## Computed c-axis product of resistivity and mean free path, c-axis phonon-limited resistivity at 300 K and mean nearest-neighbour distance for a set of crystals that contain copper

This entry collects the c-axis product of resistivity and mean free path, c-axis phonon-limited resistivity at 300 K and mean nearest-neighbour distance of 10 crystals that contain copper. The values are results of PBEsol calculations performed with the unnamed code.

```
crystal   structure  c-axis product of resistivity and mean free path (×10⁻¹⁶ Ω m²)  c-axis phonon-limited resistivity at 300 K (μΩ cm)  mean nearest-neighbour distance (Å)
TaAl2Cu      P4/mmm                                                           13.48                                                   7                                 2.72
AlCuAu2       I-4m2                                                           16.05                                                  15                                 2.69
ZrCu         P4/nmm                                                           13.39                                                  20                                 2.68
Ti2Cu        I4/mmm                                                           15.78                                                  24                                 2.67
CuPdSn2       P-3m1                                                           12.64                                                  12                                 2.66
Cu3Si        I4/mmm                                                           10.69                                                   7                                 2.53
Cu2Pd        I4/mmm                                                            8.88                                                   2                                 2.48
NiCu2        I4/mmm                                                            8.44                                                   3                                 2.47
Al3CoCu        P3m1                                                           24.20                                                   9                                 2.41
HfCu2Si2     I4/mmm                                                           25.71                                                  32                                 2.40
```

The c-axis product of resistivity and mean free path generally increases with the c-axis phonon-limited resistivity at 300 K. Where the c-axis phonon-limited resistivity at 300 K is higher, the c-axis product of resistivity and mean free path is for the most part larger too. Compare ZrCu and Al3CoCu: the c-axis phonon-limited resistivity at 300 K is higher for ZrCu (20 μΩ cm against 9 μΩ cm), whereas the c-axis product of resistivity and mean free path of ZrCu is smaller (13.39 ×10⁻¹⁶ Ω m² against 24.20 ×10⁻¹⁶ Ω m²). This does not follow the tendency. At the upper end of the range in c-axis product of resistivity and mean free path stands HfCu2Si2, with 25.71 ×10⁻¹⁶ Ω m². At the lower end stands NiCu2, with 8.44 ×10⁻¹⁶ Ω m².